## Calculated electron affinity and band gap of films with (110) faces

For 11 films with (110) faces we calculated the electron affinity and band gap with WC in GPAW 26.7.0, and the results are in the table below. The structures used here come from an earlier relaxation with PBEsol.

| crystal | crystal structure | film | electron affinity (eV) | band gap (eV) |
|---|---|---|---|---|
| BP(110) | zinc blende | 14.4 Å | 4.984 | 0.350 |
| InP(110) | zinc blende | 6.2 Å | 4.677 | 0.531 |
| InTe(110) | C2/m | 8.3 Å | 4.612 | 0.395 |
| CdS(110) | zinc blende | 14.4 Å | 4.610 | 1.417 |
| InSb(110) | zinc blende | 6.9 Å | 4.347 | 0.153 |
| B3P2N(110) | – | 10 Å, N at the surface | 4.246 | 0.664 |
| InCuSe2(110) | I-42d | 8.2 Å | 4.190 | 0.685 |
| BN(110) | zinc blende | 5.1 Å | 3.927 | 2.446 |
| Pb2SeS(110) | P4/mmm | 12.0 Å | 3.483 | 0.923 |
| SiGe(110) | zinc blende | 3.9 Å, H-capped | 2.706 | 2.203 |
| Li2S(110) | antifluorite | 4.0 Å | 1.710 | 3.484 |

Of all crystals in the table, BP(110) has the largest electron affinity (4.984 eV) and Li2S(110) the smallest electron affinity (1.710 eV). There is a rough trend that the band gap is smaller where the electron affinity is larger. InP(110) and InSb(110) do not follow this. The electron affinity of InP(110) is larger (4.677 eV versus 4.347 eV), but its band gap of 0.531 eV is larger than the 0.153 eV of InSb(110). The 3 crystals that contain sulfur have a mean electron affinity of 3.268 eV, the others one of 4.211 eV.